## Density and formation energy computed for a set of crystals that contain silicon

This table holds the density and formation energy for 21 crystals that contain silicon. None of it is measured: the numbers were computed with r2SCAN+D3(BJ), using the unnamed plane-wave code. The mean atomic mass is not a calculated result. It follows directly from the formula.

| crystal | structure | density (g/cm³) | mean atomic mass (u) | formation energy (eV/atom) |
|---|---|---|---|---|
| WSi2 | I4/mmm | 10.0 | 80.00 | -0.3784 |
| Pd2Ru3Si3Ge2 | Cmmm | 9.3 | 74.56 | -0.3187 |
| WSiO4 | Cmmm | 8.2 | 45.99 | -2.4160 |
| TiTaSi3Ge | C2 | 7.4 | 64.28 | -0.4863 |
| ZnIn2SiO6 | I4/m | 6.8 | 41.91 | -1.9158 |
| ZrHfSiGeO8 | Pm | 6.3 | 41.54 | -2.9684 |
| Zr3Si | P4_2/n | 6.2 | 75.44 | -0.6287 |
| SiBiTe3 | R-3 | 6.1 | 123.97 | -0.2214 |
| Zr2SiGeO8 | I-4 | 5.6 | 34.26 | -3.1207 |
| SiGeO4 | Cmmm | 5.4 | 27.45 | -2.3828 |
| ZrTiSi3Ge | C2 | 5.3 | 49.33 | -0.5174 |
| Ti3NbSi4 | Pmmm | 5.0 | 43.61 | -0.5389 |
| VSi2 | P6_422 | 4.8 | 35.70 | -0.5305 |
| Mg2SiGeSe6 | R3 | 4.8 | 62.32 | -0.6714 |
| SiTe2 | Ibam | 4.5 | 94.43 | -0.0515 |
| TiSiO4 | Cmmm | 4.3 | 23.32 | -3.0765 |
| MgSi2SnO7 | C2 | 4.2 | 28.29 | -2.7537 |
| SiC | R3m | 3.3 | 20.05 | -0.3786 |
| Si3GeO8 | P3m1 | 2.2 | 23.74 | -2.6418 |
| SiO2 | P6_3/mmc | 2.0 | 20.03 | -2.9983 |
| TiSiO4 | P-6m2 | 1.9 | 23.32 | -3.0696 |

The mean atomic mass and the density mostly rise together here, with a few crystals out of step. An exception to watch for is SiTe2. Its mean atomic mass of 94.43 u is above the 41.91 u of ZnIn2SiO6, and still its density (4.5 g/cm³) is lower than that of ZnIn2SiO6 (6.8 g/cm³). For SiTe2 the atoms are heavier than for ZnIn2SiO6, yet SiTe2 is less dense. The reason is that they take up more room, 34.7 Å³ per atom compared with 10.2 Å³, and density is mean atomic mass over volume per atom. The density ranges from 1.9 g/cm³ for TiSiO4 (P-6m2) up to 10.0 g/cm³ for WSi2.